### Computed values of effective hole mass, effective electron mass and volume per atom for crystals that contain sulfur

Calculations with PBE+D3(BJ), run in CP2K 2026.2, provide the effective hole mass, effective electron mass and volume per atom of the 15 crystals that contain sulfur listed below.

| crystal | structure | hole mass (mₑ) | electron mass (mₑ) | volume per atom (Å³) |
|---|---|---|---|---|
| Lu4MgHgS8 | F-43m | 0.4 | 0.182 | 23.57 |
| Mg5TeSe2S2 | I-4m2 | 0.6 | 0.192 | 26.19 |
| GeSeS | Ima2 | 2.0 | 0.512 | 26.93 |
| SrSnS3 | Pnma | 0.8 | 0.679 | 22.71 |
| Li3PSe3S | Cm | 0.9 | 1.075 | 20.99 |
| GeS2 | P3_221 | 1.0 | 0.523 | 22.49 |
| AlAgS2 | P3m1 | 0.7 | 0.197 | 17.95 |
| AlCuS2 | I-42d | 0.7 | 0.211 | 18.10 |
| GeSn3S8 | P2/m | 0.6 | 0.471 | 21.63 |
| BiSBr | Pnma | 0.8 | 0.377 | 27.07 |
| Ga4Se3S | P3m1 | 0.3 | 0.133 | 23.93 |
| NaLaSO | P4/nmm | 0.7 | 0.396 | 19.52 |
| Sn3Se5S | R3 | 0.6 | 0.262 | 25.26 |
| Bi2S3 | R-3m | 0.2 | 0.183 | 25.35 |
| Sb2TeSI2 | Pmn2_1 | 0.7 | 0.285 | 32.20 |

At the upper end of the range of volumes per atom stands Sb2TeSI2 with 32.20 Å³, and at the lower end AlAgS2 with 17.95 Å³. The values of the volume per atom and the effective electron mass vary independently of each other in this table, as far as can be seen.